Table of density of states near the Fermi level and net spin moment per atom for crystals of space group P2/m

The table below lists the density of states near the Fermi level and net spin moment per atom of 9 crystals of space group P2/m, all calculated with PBE in FLEUR MaX-R8.1. Before these calculations, the structures were relaxed with a different method, PBEsol.

```
crystal   DOS within 0.2 eV of the Fermi level (states/eV per atom)  net moment per atom (μB)
Fe2CoNi                                                        0.98                       1.8
FeCoNiPt                                                       0.85                       1.4
CoNi2Pt                                                        1.27                       0.8
Fe4Ni5Pt                                                       0.75                       1.4
Co2Ag3Ru                                                       1.02                       0.7
MnFe4Ni5                                                       0.85                       1.5
VPtTe4                                                         0.56                       0.3
FeCo3                                                          0.99                       1.8
CoNi2Cu                                                        1.28                       0.7
```

Knowing the net spin moment per atom of a crystal here tells us little about its density of states near the Fermi level. Averaged over the 5 crystals that contain iron, the net spin moment per atom is 1.6 μB. For the rest it is 0.6 μB.